Below are the density and volume per atom of 8 crystals of space group Fmm2 that contain boron. We calculated them with PET-OMat-S, using UPET. Mean atomic mass comes from the chemical formula alone. No calculation was needed for it.

| crystal | mean atomic mass (u) | density (g/cm³) | volume per atom (Å³) |
|---|---|---|---|
| Fe2PdPtB2 | 72.5 | 11.120 | 10.821 |
| Co2NiPtB2 | 65.5 | 11.243 | 9.680 |
| Fe3PtB2 | 64.0 | 10.594 | 10.038 |
| FeCoPd2B2 | 58.2 | 9.138 | 10.577 |
| Fe3PdB2 | 49.3 | 8.246 | 9.920 |
| CoNi3B2 | 42.8 | 8.177 | 8.686 |
| FeCoNi2B2 | 42.3 | 8.026 | 8.752 |
| Fe3NiB2 | 41.3 | 7.625 | 8.995 |

Crystals with a higher mean atomic mass tend to have a larger volume per atom as well. The rule is not strict. Co2NiPtB2 and FeCoPd2B2 break the pattern. With 65.5 u against 58.2 u, Co2NiPtB2 has the higher mean atomic mass. Its volume per atom of 9.680 Å³ is smaller than the 10.577 Å³ of FeCoPd2B2. Down one group of the periodic table the volume per atom climbs step by step: Fe3NiB2 8.995 Å³, Fe3PdB2 9.920 Å³, Fe3PtB2 10.038 Å³.